The table lists the Fermi velocity, density of states near the Fermi level, lattice parameter a and formation energy of 12 crystals of the WC type. All values were calculated with SCAN in VASP.

| crystal | mean Fermi velocity (×10⁵ m/s) | DOS within 0.2 eV of the Fermi level (states/eV per atom) | a (Å) | formation energy (eV/atom) |
|---|---|---|---|---|
| TiTe | 2.100 | 0.282 | 3.64 | -0.6875 |
| TiCu | 2.883 | 1.086 | 2.68 | 0.1139 |
| AgIr | 3.395 | 0.993 | 2.69 | 0.4289 |
| HfCu | 3.424 | 0.886 | 3.00 | 0.1774 |
| TiAl | 3.887 | 0.785 | 2.89 | -0.2960 |
| NbCu | 5.251 | 0.757 | 2.74 | 0.2559 |
| RhW | 5.273 | 0.779 | 2.75 | -0.0506 |
| AgRu | 5.305 | 0.757 | 2.72 | 0.5974 |
| RuW | 5.524 | 0.711 | 2.74 | 0.1287 |
| CoAg | 5.888 | 0.468 | 2.68 | 0.3863 |
| MoN | 6.575 | 0.523 | 2.86 | -0.4033 |
| AlP | 12.508 | 0.269 | 3.55 | -0.1535 |

The lattice parameter a and the formation energy tend to move in opposite directions. A crystal with a larger lattice parameter a usually has a lower formation energy. The trend does not hold for HfCu and RhW. HfCu has a lattice parameter a of 3.00 Å and RhW one of 2.75 Å. Still, the formation energy of HfCu is higher: 0.1774 eV/atom against -0.0506 eV/atom.